The table lists 6 crystals of space group P-6m2. For each, the volume per atom and density come from PBE calculations run in the unnamed plane-wave code.

```
crystal  volume per atom (Å³)  density (g/cm³)
Mn3Cu                    11.2            8.449
Si2Sn3                   23.5            5.819
NaInCd                   26.0            5.336
Ca2PbB                   28.8            4.303
ScAl4N                   19.2            2.402
BeB                       7.1            2.329
```

Of the crystals in the table, Ca2PbB has the largest volume per atom, 28.8 Å³, and BeB the smallest volume per atom, 7.1 Å³. In this table the volume per atom and the density show no clear relation. For reference, the density in g/cm³ is 1.6605 times the mean atomic mass in u over the volume per atom in Å³.